Here you find 6 crystals that contain sulfur, each with its Poisson's ratio, shear modulus and formation energy. These numbers come from SevenNet-l3i5 calculations run in SevenNet. Whether all of these crystals can be made is not something these calculations answer. A few of them are known only on paper.

| crystal | structure | Poisson's ratio | shear modulus (GPa) | formation energy (eV/atom) |
|---|---|---|---|---|
| Si2CSO | Cc | 0.197 | 42 | −0.88 |
| Zn6Be2TeSeS6 | Pm | 0.322 | 27 | −0.72 |
| AlW2Mo2S8 | Imm2 | 0.373 | 24 | −0.79 |
| GaAgHg2S4 | Pmn2_1 | 0.363 | 16 | −0.33 |
| Al3GaTeSeS2 | P1 | 0.303 | 15 | −0.59 |
| SiTeS | I2_12_12_1 | 0.219 | 12 | −0.32 |

On the whole, a higher formation energy tends to come with a lower shear modulus. An exception: Zn6Be2TeSeS6 has a formation energy of −0.72 eV/atom and AlW2Mo2S8 one of −0.79 eV/atom, so the formation energy of Zn6Be2TeSeS6 is higher. Even so, the shear modulus of Zn6Be2TeSeS6 (27 GPa) is higher than that of AlW2Mo2S8 (24 GPa). The 3 crystals that contain tellurium have a mean shear modulus of 18 GPa, while the others average 27 GPa.